## Table of effective hole mass and mean nearest-neighbour distance for crystals of space group C2/m

Listed below are 8 crystals of space group C2/m with their effective hole mass and mean nearest-neighbour distance, calculated in the unnamed plane-wave code at the PBEsol level.

| crystal | hole mass (mₑ) | mean nearest-neighbour distance (Å) |
|---|---|---|
| Ca2Mg4Te5S | 0.3 | 2.8853 |
| Cd5PbS6 | 0.5 | 2.6607 |
| YSc3Al2N6 | 0.4 | 2.1017 |
| Mg5Cd2O7 | 1.5 | 2.0951 |
| BaMg2Hg3O6 | 2.5 | 2.0524 |
| Ti3Pb2O8 | 0.6 | 1.9970 |
| Lu2Sn2O7 | 2.0 | 1.9951 |
| Nb2Mn2O7 | 1.5 | 1.8944 |

Ordering the crystals by effective hole mass shows that the mean nearest-neighbour distance is generally smaller where the effective hole mass is larger. The tendency does not hold for BaMg2Hg3O6 compared with Nb2Mn2O7. Although the effective hole mass of BaMg2Hg3O6 is larger, at 2.5 mₑ against 1.5 mₑ, its mean nearest-neighbour distance of 2.0524 Å is larger than the 1.8944 Å of Nb2Mn2O7. Ca2Mg4Te5S shows the largest mean nearest-neighbour distance in the table, 2.8853 Å. The smallest mean nearest-neighbour distance, 1.8944 Å, belongs to Nb2Mn2O7.